The table below lists the elastic constant C12 and shear modulus of 11 crystals of space group P-6m2, as calculated with MACE-MPA-0 in MACE.

| crystal | C12 (GPa) | shear modulus (GPa) |
|---|---|---|
| VCrMo2N4 | 271 | 183.3 |
| Ru6WMo | 186 | 161.8 |
| ZrTaN2 | 194 | 150.6 |
| Co6RuW | 160 | 125.7 |
| ZrCrN2 | 71 | 85.6 |
| Co2Cu | 153 | 71.2 |
| NdGaGe | 49 | 46.3 |
| Ge3Sn | 46 | 28.0 |
| LiLa2ZnTl2 | 29 | 23.4 |
| Ni3AgBi | 116 | 14.9 |
| RbCa4AsO3 | 54 | 12.4 |

On the whole, the elastic constant C12 is higher where the shear modulus is higher, though the tendency is not without exceptions. Compare NdGaGe with Ni3AgBi. The shear modulus of NdGaGe is 46.3 GPa, that of Ni3AgBi 14.9 GPa, and yet the elastic constant C12 of NdGaGe (49 GPa) is lower than that of Ni3AgBi (116 GPa). If we separate the 3 crystals that contain nitrogen from the rest, we find a mean shear modulus of 139.8 GPa for them and of 60.5 GPa for the others.